**On the band gaps of crystals of space group P3m1**

The table lists band gaps for 7 crystals of space group P3m1, calculated with G0W0@PBE in VASP. Structures were relaxed beforehand with LDA. The column of mean atomic mass needs no calculation, since the formula fixes it.

```
crystal,mean atomic mass (u),band gap (eV)
GaAlSb2,85.06,0.9
GaAlAs2,61.64,1.7
ScInN2,46.95,2.3
GaAlP2,39.66,2.3
Al2InN3,35.13,2.3
AlGa2N3,34.74,3.8
GaAlN2,31.18,4.5
```

The band gap spans from 0.9 eV for GaAlSb2 to 4.5 eV for GaAlN2. Broadly, a crystal with a higher mean atomic mass has a smaller band gap. The mean atomic mass of Al2InN3 (35.13 u) is close to that of AlGa2N3 (34.74 u), while the band gaps differ clearly (2.3 eV and 3.8 eV). Crystals that contain nitrogen (4 in all) average 3.2 eV in band gap, against 1.6 eV for the remaining ones.